Results for crystals that contain lanthanum: density and volume per atom

The table lists the density and volume per atom of 17 crystals that contain lanthanum, calculated with PBE in VASP 6.6.1. The mean atomic mass listed in the table follows from the formula of each crystal rather than from the computed results.

```
crystal           structure  density (g/cm³)  mean atomic mass (u)  volume per atom (Å³)
LaSc2BO6                R32              4.5                  33.6                12.259
La2Mg17            P6_3/mmc              2.4                  36.4                24.814
Li3La                 Fm-3m              2.5                  39.9                26.043
LaTiO3     cubic perovskite              6.3                  47.0                12.375
La2ScGaO6            P4/mmm              6.3                  48.8                12.790
LaSc2BiO6             I-42m              6.6                  53.4                13.402
LaFeNO               P4/nmm              6.9                  56.2                13.573
La3YAl8               P-4m2              4.5                  60.1                21.976
LaY4Mg5              P4/mmm              3.6                  61.6                28.134
LaAg3Si2             P6/mmm              7.2                  86.4                20.002
LaZnCu                 Imm2              6.9                  89.3                21.491
LaCuSbCl                R3m              3.9                  89.9                37.993
La2CdSe4              I-42d              6.2                 100.9                26.898
LaGaCd                P-6m2              6.9                 107.0                25.834
La4P2Te3              P-6m2              5.2                 111.2                35.719
La2MgIn9              P-3m1              6.8                 111.3                27.017
La7Ni3               P6_3mc              6.6                 114.8                28.677
```

At the upper end of the range of volume per atom lies LaCuSbCl with 37.993 Å³. At the lower end lies LaSc2BO6 with 12.259 Å³. Crystals with a larger volume per atom tend to have a higher mean atomic mass as well. Against this tendency, the mean atomic mass of Li3La (39.9 u) is lower than that of LaAg3Si2 (86.4 u), even though the volume per atom of Li3La (26.043 Å³) is larger than that of LaAg3Si2 (20.002 Å³).